Using VASP 6.6.1 and G0W0@PBEsol, the minimum direct gaps were calculated for 16 crystals that contain antimony. The results are tabulated below. All calculations start from structures relaxed with PBE. Unlike the other columns, the mean atomic mass is obtained from the formula rather than from the calculations.

| crystal | minimum direct gap (eV) | mean atomic mass (u) |
|---|---|---|
| Li3Sb (Fm-3m) | 3.0 | 36 |
| Li3Sb (P6_3/mmc) | 2.5 | 36 |
| K2NbSbO6 (Fm-3m) | 3.6 | 39 |
| Na3Li3Sb2 (P3m1) | 1.5 | 42 |
| Ca2Li2SbAs (P4mm) | 1.8 | 48 |
| Na2Ca2SbAs (P4mm) | 1.8 | 54 |
| B2SbAs (P3m1) | 1.7 | 55 |
| Na3SbSe4 (I-43m) | 2.1 | 63 |
| Al3GaSb2As2 (Fmm2) | 1.0 | 68 |
| AlInSbP (Pmm2) | 0.6 | 74 |
| GaAlSb2 (R3m) | 0.5 | 85 |
| Al3InSb4 (Pmm2) | 1.3 | 85 |
| BaMg2Sb2 (P-3m1) | 2.1 | 86 |
| Al2InSb3 (Imm2) | 1.2 | 89 |
| InAlSb2 (P-4m2) | 0.8 | 96 |
| Zr2Co2BiSb (R3m) | 1.2 | 105 |

- The largest minimum direct gap in the table belongs to K2NbSbO6 (3.6 eV), and the smallest to GaAlSb2 (0.5 eV).
- Taken as a whole, the entries with a higher mean atomic mass show a smaller minimum direct gap in most cases.
- A case that does not fit is the comparison of BaMg2Sb2 (mean atomic mass 86 u, minimum direct gap 2.1 eV) with Na3Li3Sb2 (mean atomic mass 42 u, minimum direct gap 1.5 eV), where the higher mean atomic mass is accompanied by a larger minimum direct gap.
- Averaged over the 6 crystals that contain aluminium, the minimum direct gap is 0.9 eV. The remaining crystals average 2.1 eV.